Calculated values of maximum atomic spin moment, degree of spin polarisation near the Fermi level, mean nearest-neighbour distance and density follow for 6 crystals of four elements. Method: PBE. Program: Quantum ESPRESSO.

| crystal | structure | max. spin moment of an atom (μB) | degree of spin polarisation (%) | mean nearest-neighbour distance (Å) | density (g/cm³) |
|---|---|---|---|---|---|
| MnFeCo5Pt | Pmmm | 3.0 | 52.1 | 2.491 | 10.4 |
| ZnFeNiAg | Pmm2 | 2.8 | 55.6 | 2.582 | 8.7 |
| Fe2Co2Ni3Pt | Pmm2 | 3.0 | 58.2 | 2.513 | 10.5 |
| Fe2Co2NiPd | P4/mmm | 2.8 | 68.5 | 2.454 | 9.0 |
| TaV2MoO6 | R3 | 1.2 | 75.7 | 2.002 | 7.5 |
| Cs2VTlF6 | Fm-3m | 1.5 | 100.0 | 2.316 | 5.1 |

At the top of the range in mean nearest-neighbour distance stands ZnFeNiAg, with 2.582 Å. At the bottom stands TaV2MoO6, with 2.002 Å. A higher degree of spin polarisation near the Fermi level tends to go with a smaller mean nearest-neighbour distance, though not in every case. ZnFeNiAg goes against this. Its degree of spin polarisation near the Fermi level is higher than that of MnFeCo5Pt (55.6 % against 52.1 %), yet its mean nearest-neighbour distance is larger (2.582 Å against 2.491 Å).

Whether every one of these crystals can actually be made is not something these calculations reveal. Some are known only on paper.